### Computed volume per atom, density, formation energy and band gap for crystals of three elements

For 15 crystals of three elements, we calculated the volume per atom, density, formation energy and band gap with r2SCAN, using VASP. The results are collected in the table below.

```
crystal          structure  volume per atom (Å³)  density (g/cm³)  formation energy (eV/atom)  band gap (eV)
HfTiO4               I-4m2                 12.65              6.4                       -3.60            2.7
TaNbO4              Pmn2_1                 11.82              7.9                       -2.83            0.0
PbZrO3                P4mm                 14.57              7.9                       -2.78            2.6
MgAuF3    cubic perovskite                 12.09              7.6                       -2.40            0.4
MnSO4                 Cmcm                 12.01              3.5                       -1.78            2.7
YAlN2               P4/nmm                 11.99              5.0                       -1.48            0.8
TaNb3N4               Pmm2                 10.85              9.9                       -1.38            0.0
Ga4P3F3                 Cm                 17.02              4.2                       -1.37            2.5
ThSbTe              P4/nmm                 30.28              8.8                       -1.22            0.0
BaAg2O2              P-3m1                 17.51              7.3                       -1.09            0.2
BaLiH3    cubic perovskite                 12.71              3.8                       -0.63            2.9
Ga2InAs3              Imm2                 24.56              5.4                       -0.42            0.5
CdHg4Te5             I-4m2                 35.54              7.3                       -0.26            0.0
AlInAu6             P4/mmm                 17.64             15.6                       -0.15            0.0
Ag3AsSe3               R3c                 23.91              6.3                       -0.14            1.0
```

A similar density does not imply a similar band gap, as HfTiO4 and Ag3AsSe3 show: 6.4 g/cm³ and 6.3 g/cm³ in density, but 2.7 eV and 1.0 eV in band gap. In general, the band gap is smaller where the density is higher, with some exceptions. PbZrO3 runs against this trend. Its density is higher than that of Ga2InAs3 (7.9 g/cm³ against 5.4 g/cm³), yet its band gap is larger (2.6 eV against 0.5 eV).